Calculations with SevenNet-l3i5 in SevenNet yield the formation energy, density and volume per atom of 13 crystals of space group I4/mcm, which the table collects.

```
crystal  formation energy (eV/atom)  density (g/cm³)  volume per atom (Å³)
Hf2Ni                        −0.356             12.9                 17.89
Th2Tl                        −0.104             11.8                 31.34
Hf2Si                        −0.741             11.4                 18.73
Th2Al                        −0.235              9.6                 28.18
Mo2B                         −0.352              9.1                 12.32
FeSn2                         0.016              8.5                 19.15
BaPbO3                       −1.702              7.9                 16.49
CaOsO3                       −1.688              7.8                 11.91
TiSb2                        −0.406              7.4                 21.86
CaTaO3                       −2.815              7.1                 12.60
TlS                          −0.221              7.1                 27.78
NaAuF4                       −1.754              5.5                 14.84
ScInO3                       −1.960              5.3                 12.99
```

- The volume per atom and the formation energy mostly rise together: crystals with a larger volume per atom usually show a higher formation energy.
- BaPbO3 and Mo2B go against this tendency: BaPbO3 has the larger volume per atom of the two (16.49 Å³ against 12.32 Å³), yet its formation energy, −1.702 eV/atom, is lower than that of Mo2B, −0.352 eV/atom.
- The largest volume per atom in the table belongs to Th2Tl, the smallest volume per atom to CaOsO3.